## Sheets that contain platinum: mean nearest-neighbour distance and band gap

The mean nearest-neighbour distance and band gap given here for 14 sheets that contain platinum are computed values. They come from GFN1-xTB calculations carried out with tblite.

```
crystal     mean nearest-neighbour distance (Å)  band gap (eV)
Pt2WS6                                   2.3989           0.00
Pt3SnS8                                  2.4038           1.57
NbPtS4                                   2.4230           0.00
Pt2SeS3                                  2.4369           1.31
Pt3GeSe4                                 2.4402           0.00
Pt4Se3S5                                 2.4453           1.21
ZrPt3SeS7                                2.4465           0.99
Pt3Se2S4                                 2.4484           1.35
ZnPt3Se4                                 2.4548           0.00
Pt4Se5S3                                 2.4650           1.08
Zr2PtSnS8                                2.4704           0.80
Pt3TeSe2S3                               2.4838           1.15
Pt3TeSe5                                 2.5515           0.96
ZrPt3Se8                                 2.5678           0.56
```

Of all crystals listed, ZrPt3Se8 has the largest mean nearest-neighbour distance (2.5678 Å). Pt2WS6 has the smallest mean nearest-neighbour distance (2.3989 Å). Within this set, the mean nearest-neighbour distance does not follow the band gap in any evident way.